### Maximum atomic spin moment, degree of spin polarisation near the Fermi level and density of states near the Fermi level of crystals of three elements

We calculate the maximum atomic spin moment, degree of spin polarisation near the Fermi level and density of states near the Fermi level of 8 crystals of three elements with PBEsol+U, running VASP, and collect the results in this table. The crystal structures come from an earlier relaxation with PBE. The mean atomic mass column needs only the formula of each crystal, not a calculation.

| crystal | structure | max. spin moment of an atom (μB) | degree of spin polarisation (%) | mean atomic mass (u) | DOS within 0.2 eV of the Fermi level (states/eV per atom) |
|---|---|---|---|---|---|
| TiVO4 | I-4m2 | 1.154 | 100.00 | 27 | 0.514 |
| TiV3O6 | R3m | 1.371 | 98.39 | 30 | 0.388 |
| VNCl | Cmmm | 1.517 | 95.80 | 33 | 0.072 |
| YTiO3 | P6_3/mmc | 0.181 | 7.84 | 37 | 0.254 |
| YFeO3 | cubic perovskite | 4.319 | 0.01 | 39 | 0.157 |
| Eu3CoO4 | Pm-3m | 6.584 | 31.53 | 72 | 1.097 |
| SrEu3O4 | Pm-3m | 6.725 | 99.99 | 76 | 0.047 |
| Eu3CdO4 | Pm-3m | 6.684 | 87.88 | 79 | 0.345 |

At 6.725 μB, the maximum atomic spin moment of SrEu3O4 is the largest in the table. YTiO3 sits at the other end with 0.181 μB. As a rule, though not without exceptions, the maximum atomic spin moment is larger where the mean atomic mass is higher. YTiO3 and TiV3O6 run against this tendency: YTiO3 has the higher mean atomic mass (37 u against 30 u), yet its maximum atomic spin moment is smaller (0.181 μB against 1.371 μB). For the 3 crystals that contain europium, the maximum atomic spin moment averages 6.664 μB, compared with 1.708 μB for the rest.